Here we look at 9 crystals that contain selenium. For each of them the table gives the elastic constant C12 and Debye temperature, calculated with PET-OMat-S in UPET 0.3.1.

```
crystal           C12 (GPa)  elastic Debye temperature (K)
CdPbTeSe (R3m)        36.44                            158
NaGaSe2 (I-42d)       21.09                            177
Sn2TeSe (R-3m)        22.95                            186
SnPb2Se3 (P-3m1)      23.64                            191
Lu3AsSe3 (R3m)        26.25                            206
ZnInAsSe (R3m)        33.29                            240
MgZnSe2 (P3m1)        37.78                            249
Cd3SeS2 (P-3m1)       45.76                            274
FeCo3Se8 (R-3)        61.37                            401
```

Crystals with a higher Debye temperature tend to have a higher elastic constant C12 as well. We should not read too much into this tendency. For SnPb2Se3 the Debye temperature is 191 K and for CdPbTeSe it is 158 K, so SnPb2Se3 has the higher Debye temperature. Its elastic constant C12, however, is lower, at 23.64 GPa against 36.44 GPa. Among the crystals in the table, FeCo3Se8 has the highest elastic constant C12 (61.37 GPa), and NaGaSe2 has the lowest elastic constant C12 (21.09 GPa).